# Survey of minimum optical phonon frequency, formation energy and lattice parameter a across crystals of space group Pm that contain hydrogen

Listed below are the minimum optical phonon frequency, formation energy and lattice parameter a of 7 crystals of space group Pm that contain hydrogen, as obtained from calculations at the PET-OMat-S level with UPET.

| crystal | min. optical phonon at Γ (cm⁻¹) | formation energy (eV/atom) | a (Å) |
|---|---|---|---|
| Ca2ZnGe3H2 | 73.51 | −0.3588 | 4.73 |
| Na2SbH2Cl | −1351.58 | −0.5536 | 4.29 |
| Na2H2NCl | −2478.20 | −0.5843 | 3.89 |
| Li2SbH2Cl | −1211.64 | −0.5861 | 4.65 |
| Na2AsH2Cl | −1971.21 | −0.6304 | 4.03 |
| Na2PH2Cl | −2175.55 | −0.6650 | 3.93 |
| KNaH2S2 | 50.12 | −0.7303 | 4.21 |

The largest lattice parameter a in the table belongs to Ca2ZnGe3H2, with 4.73 Å. At the other end of the range lies Na2H2NCl, with 3.89 Å. A positive relation between lattice parameter a and minimum optical phonon frequency is apparent. Crystals whose lattice parameter a is larger generally have a higher minimum optical phonon frequency, though not in every case.

One departure from the trend concerns Na2SbH2Cl and KNaH2S2. With 4.29 Å against 4.21 Å, Na2SbH2Cl has the larger lattice parameter a, but its minimum optical phonon frequency (−1351.58 cm⁻¹) is lower than that of KNaH2S2 (50.12 cm⁻¹). Along the series Na2PH2Cl 3.93 Å, Na2AsH2Cl 4.03 Å, Na2SbH2Cl 4.29 Å, in which one element moves down a group of the periodic table, the lattice parameter a rises at each step.

A negative frequency in the phonon table should be read as an imaginary frequency. It signifies that the structure is unstable in this form.